Below are calculated values for 8 crystals that contain calcium. The table gives the minimum direct gaps, computed with DD-r2SCANH in VASP. Relaxation of the structures was done earlier, with r2SCAN. Unlike the other columns, the mean atomic mass was not calculated. It is taken from the formula.

```
crystal    structure  mean atomic mass (u)  minimum direct gap (eV)
CaC2            C2/m                  21.4                    5.304
CaF2        fluorite                  26.0                   13.033
Ca3V2O8         C2/m                  26.9                    6.298
CaO        rock salt                  28.0                    6.943
Ca6GeO8        Fm-3m                  29.4                    5.522
Ca2ZrTiO6     P4/mmm                  31.5                    4.113
Ca2HgC3N6       C2/m                  33.4                    3.750
CaMg2AsP        P3m1                  38.9                    3.224
```

Crystals with a larger minimum direct gap mostly have a lower mean atomic mass. Compare CaO with CaC2. The minimum direct gap is 6.943 eV for CaO and 5.304 eV for CaC2. The mean atomic mass is 28.0 u for CaO and 21.4 u for CaC2, so it is higher for the crystal with the larger minimum direct gap. The minimum direct gap ranges from 3.224 eV for CaMg2AsP to 13.033 eV for CaF2.